Listed here are 16 crystals that contain titanium together with their bulk modulus, mean nearest-neighbour distance and Young's modulus, which were obtained from PET-OMat-S calculations in UPET.

\begin{tabular}{lrrrr}
\hline
crystal & structure & bulk modulus (GPa) & mean nearest-neighbour distance (Å) & Young's modulus (GPa) \\
\hline
Ti2NiSn & Ama2 & 114.8 & 2.5902 & 68 \\
Ti5Al10Co & P4mm & 110.6 & 2.7265 & 177 \\
TiAl2Co3 & P-3m1 & 174.9 & 2.4960 & 189 \\
HfTiMo2Si4 & C2/m & 158.2 & 2.5362 & 180 \\
TiTaN & Cmmm & 237.5 & 2.0866 & 305 \\
TiWCS & P-6m2 & 192.9 & 2.2452 & 233 \\
TiNiF6 & Fm-3m & 89.0 & 1.9017 & 100 \\
Y2Zr3Hf2Ti & Fmm2 & 73.1 & 3.1223 & 107 \\
TiCdCu2S4 & I-42m & 72.3 & 2.3391 & 53 \\
TiTaN2 & P-3m1 & 279.4 & 2.1834 & 378 \\
TiTa2MoO8 & Imm2 & 196.7 & 2.0059 & 223 \\
TiTa2Co9 & P4/mmm & 216.9 & 2.5428 & 284 \\
TiAl2 & Cmmm & 105.3 & 2.7280 & 179 \\
Ti2Al3RhRu4 & P4mm & 196.8 & 2.6120 & 256 \\
TiNbSi2 & Pmmm & 147.7 & 2.6023 & 167 \\
Ti2Nb3Ge3 & P6\_3/mcm & 158.1 & 2.6398 & 104 \\
\hline
\end{tabular}

In most cases, a higher bulk modulus goes together with a higher Young's modulus. One deviation concerns Ti2Nb3Ge3 and TiAl2, where the bulk modulus is higher for Ti2Nb3Ge3 (158.1 GPa, compared with 105.3 GPa for TiAl2) but the Young's modulus of Ti2Nb3Ge3 (104 GPa) is lower than that of TiAl2 (179 GPa). Among these crystals, TiTaN2 has the highest Young's modulus, 378 GPa, and TiCdCu2S4 the lowest Young's modulus, 53 GPa.